**Calculated band gap, Young's modulus and mean nearest-neighbour distance for crystals of two elements**

This covers 13 crystals of two elements. The band gap, Young's modulus and mean nearest-neighbour distance in the table were all obtained from PBEsol calculations in ABINIT 10.8.3.

```
crystal,band gap (eV),Young's modulus (GPa),mean nearest-neighbour distance (Å)
HfC (zinc blende),0.18,59.27,2.1653
Li2Se (antifluorite),2.80,64.45,2.5775
In2Pd (antifluorite),0.00,74.54,2.7546
Se3S (Im-3m),0.00,34.35,2.7299
ZnSe (zinc blende),1.24,76.69,2.4400
BeTe (zinc blende),1.83,103.24,2.4291
LiF (wurtzite),7.65,54.46,1.8625
LiCl (rock salt),6.34,56.75,2.5330
LiZn (Fd-3m),0.00,75.13,2.6224
ZrO2 (P4_2/nmc),4.00,202.32,2.0728
InF3 (ReO3 type),3.75,93.41,2.0727
GaSb (zinc blende),0.00,76.20,2.6479
BiF3 (ReO3 type),3.00,63.98,2.2611
```

I don't see any clear relation between the mean nearest-neighbour distance and the Young's modulus in this table.